Table of change in volume per atom and distance to the site's neighbours, point defects in crystals that contain zirconium

For 8 point defects in crystals that contain zirconium, change in volume per atom and distance to the site's neighbours were calculated with PBE+D3(BJ), using GPAW. The results are tabulated below.

```
crystal     crystal structure                                          defect  change in volume (%)  mean distance to neighbours (Å)
ZrHf3Se5S3               P3m1                      Bi-doped, cell of 36 atoms                 1.751                           2.8096
ZrSn4Se2S8               P3m1                                          25% Bi                 1.359                           2.7701
ZrSn3Se4S4               P3m1                      Sb-doped, cell of 36 atoms                 1.153                           2.9206
Zr2HfS6                  C2/m                                        16.7% Sb                 0.913                           2.5898
Zr2SeS3                  P3m1                      Cl-doped, cell of 24 atoms                -0.104                           2.6711
ZrTiSe2S2                P3m1  25% As, −3% biaxial strain in the (0001) plane                -0.878                           2.7803
ZrMoTeS3                 P3m1                      Ta-doped, cell of 24 atoms                -1.431                           2.4442
ZrSnTe4                 P-3m1                                          25% Bi                -1.459                           3.0844
```

The table gives no clear connection between distance to the site's neighbours and change in volume per atom. For the 3 crystals that contain tin, the mean distance to the site's neighbours comes to 2.9250 Å. The other crystals give 2.6590 Å.